Comparing maximum zone-centre phonon frequency without LO shift and longitudinal speed of sound across crystals of space group Cm

We used UPET 0.3.1 with PET-MAD-S 1.6 to calculate the maximum zone-centre phonon frequency without LO shift and longitudinal speed of sound of 13 crystals of space group Cm. The table shows what came out. We did not need any calculation for the mean atomic mass, because it comes straight from the formula.

| crystal | max. phonon at Γ, no LO shift (cm⁻¹) | mean atomic mass (u) | longitudinal speed of sound (km/s) |
|---|---|---|---|
| Cd5Pb3Te8 | 164.8 | 137.78 | 2.44 |
| Ta5NbN3 | 589.7 | 115.52 | 5.18 |
| AlGaIn4P6 | 404.8 | 61.82 | 5.22 |
| In6Sb3As2P | 291.8 | 102.92 | 3.82 |
| Ge4Te3Se | 186.1 | 94.04 | 3.24 |
| Mg2ZnCdS4 | 357.4 | 44.33 | 5.27 |
| Ti4TaW3C4 | 732.9 | 81.00 | 5.81 |
| AlGaS3 | 483.9 | 38.58 | 6.13 |
| Al2GaSb2N | 638.6 | 63.54 | 4.89 |
| Si5GeSnC5 | 815.1 | 32.65 | 8.81 |
| HfTi5C3N3 | 712.6 | 41.32 | 8.59 |
| AlGa3In2P6 | 435.3 | 54.30 | 5.56 |
| Al2GaSbN2 | 695.5 | 45.58 | 6.48 |

Looking at the longitudinal speed of sound, the two ends are Si5GeSnC5 (8.81 km/s) and Cd5Pb3Te8 (2.44 km/s). Crystals with a higher mean atomic mass mostly have a lower longitudinal speed of sound. One case that goes against this is Ta5NbN3 compared with Ge4Te3Se. With a mean atomic mass of 115.52 u against 94.04 u, Ta5NbN3 has the higher mean atomic mass, but its longitudinal speed of sound of 5.18 km/s is higher than the 3.24 km/s of Ge4Te3Se. On average, the longitudinal speed of sound is 7.74 km/s for the 3 crystals that contain carbon and 4.82 km/s for the rest.